Table of elastic constant C44, volume per atom and estimated Vickers hardness for crystals of four elements

UPET calculations at the PET-OMat-S level provide the elastic constant C44, volume per atom and estimated Vickers hardness listed here for 11 crystals of four elements.

```
crystal            C44 (GPa)  volume per atom (Å³)  estimated Vickers hardness (GPa)
Al2BAsP2 (I-4m2)        59.6                  18.3                              7.92
AlGa2As2P (P3m1)        36.5                  22.7                              6.25
Al4In4AsN7 (P3m1)       45.0                  14.6                              8.32
Al3BSbP3 (P3m1)         31.9                  20.3                              5.26
Al2Ga2InSb5 (R3m)       22.0                  31.4                              3.71
Ga3InAsN3 (P3m1)        50.2                  15.4                              7.94
Al2Ga3BN6 (P3m1)       110.4                  10.3                             19.32
AlIn6Sb4P3 (R3m)        19.0                  31.2                              3.33
Al3GaIn2P6 (P3m1)       34.2                  22.6                              6.01
Al5Sb2As2P (R3m)        30.8                  25.5                              5.13
AlB3As2P2 (R3m)         55.8                  14.7                              9.76
```

Where the volume per atom is larger, the estimated Vickers hardness tends to be lower. Against the tendency, AlGa2As2P has a larger volume per atom than Al3BSbP3 (22.7 Å³ against 20.3 Å³) and still an estimated Vickers hardness that is higher, 6.25 GPa against 5.26 GPa. A mean estimated Vickers hardness of 11.86 GPa is found for the 3 crystals that contain nitrogen, against 5.92 GPa for the others. Estimated Vickers hardness ranges from 3.33 GPa for AlIn6Sb4P3 to 19.32 GPa for Al2Ga3BN6.